The table below lists the volume per atom and net spin moment per atom of 10 crystals of space group Cm, all calculated with PBE+U in VASP 6.6.1.

```
crystal,volume per atom (Å³),net moment per atom (μB)
Ni5B3O9F,9.8,0.333
Mg3MnFeO5,10.2,0.000
Mg3V8MnO16,11.3,0.179
V3CoAgO8,11.4,0.385
InFeCo3O6,12.3,0.000
Na3Ti7FeO17,12.6,0.179
Li3MnAg2F8,13.3,0.286
Cs2Cr4O7,14.0,0.923
Ba3CaMn4F16,16.2,0.000
Ba3SrMn4F16,16.4,0.000
```

In this set of crystals, knowing the volume per atom tells us little about the net spin moment per atom. The two show no clear connection. Taking the 5 crystals that contain manganese on their own, we find a mean net spin moment per atom of 0.093 μB. For the remaining crystals the mean is 0.364 μB.